# Calculated maximum atomic spin moment and gap between filled and empty levels of selenium-doped crystals

The table lists 6 selenium-doped crystals with their maximum atomic spin moment and gap between filled and empty levels. All values come from PBE0@PBE calculations run in GPAW. The geometries were fixed in advance. They had been relaxed with PBEsol.

| crystal | crystal structure | defect | max. spin moment of an atom (μB) | gap between filled and empty levels (eV) |
|---|---|---|---|---|
| RbCl | Cmmm | Se-doped, −1.2% biaxial strain in the (110) plane, cell of 32 atoms | 0.34 | 2.4 |
| NaCl | Immm | Se-doped, +0.75% biaxial strain in the (110) plane, cell of 32 atoms | 0.35 | 2.3 |
| LiF | rock salt | Se-doped, cell of 32 atoms | 0.35 | 2.9 |
| BN | – | Se-doped, sheet, cell of 32 atoms | 0.05 | 1.9 |
| LiCl | Immm | Se-doped, +1.6% biaxial strain in the (110) plane, cell of 32 atoms | 0.33 | 2.2 |
| Ba2BrClF2 | P4mm | Se-doped, cell of 24 atoms | 0.34 | 2.3 |

Now compare the gap between filled and empty levels with the maximum atomic spin moment. Crystals whose gap between filled and empty levels is larger mostly have a larger maximum atomic spin moment too. This is a tendency, not a strict rule. Not every pair follows this. For Se-doped RbCl, the gap between filled and empty levels is 2.4 eV, above the 2.3 eV of Se-doped NaCl. But the maximum atomic spin moment of Se-doped RbCl is 0.34 μB, which is smaller than the 0.35 μB of Se-doped NaCl. Se-doped LiF has the largest gap between filled and empty levels here, 2.9 eV. Se-doped BN has the smallest, 1.9 eV.